Calculations with r2SCAN in the unnamed plane-wave code provided the density, bulk modulus and mean nearest-neighbour distance for the 14 crystals that contain antimony in the following table.

```
crystal      structure  density (g/cm³)  bulk modulus (GPa)  mean nearest-neighbour distance (Å)
K2GeSnSb2         P3m1              4.1               25.79                                 3.06
BaNa2CdSb2      Pmc2_1              4.7               29.41                                 3.15
Ga4SbAsP2           Pm              4.9               72.25                                 2.41
InAlSb2          I-42d              5.0               49.58                                 2.72
AlInBSb3          Imm2              5.3               59.51                                 2.55
Zn2Ge2Sb3P          C2              5.4               58.80                                 2.47
ZnGeSb2          I-42d              5.6               52.87                                 2.64
Mg2Sb3AsO12       Cmm2              5.8              192.00                                 1.93
Sr2GaSbO6       P4/mmm              6.2              163.06                                 2.09
Mg2Bi3SbO12       Cmm2              7.4              151.68                                 2.04
In2AuSb3         P-3m1              8.2               52.99                                 2.91
MnNi2Sb        Heusler              8.9              148.53                                 2.61
IrSb3             Im-3              9.1              108.26                                 2.64
GaPb2SbO6       P4/mmm              9.3              170.17                                 2.11
```

At 3.15 Å, the mean nearest-neighbour distance of BaNa2CdSb2 is the largest in the table, while Mg2Sb3AsO12 has the smallest, 1.93 Å. Crystals with a higher bulk modulus mostly have a smaller mean nearest-neighbour distance. Compared with Zn2Ge2Sb3P, IrSb3 has the higher bulk modulus (108.26 GPa against 58.80 GPa), but its mean nearest-neighbour distance, 2.64 Å, is larger than the 2.47 Å of Zn2Ge2Sb3P.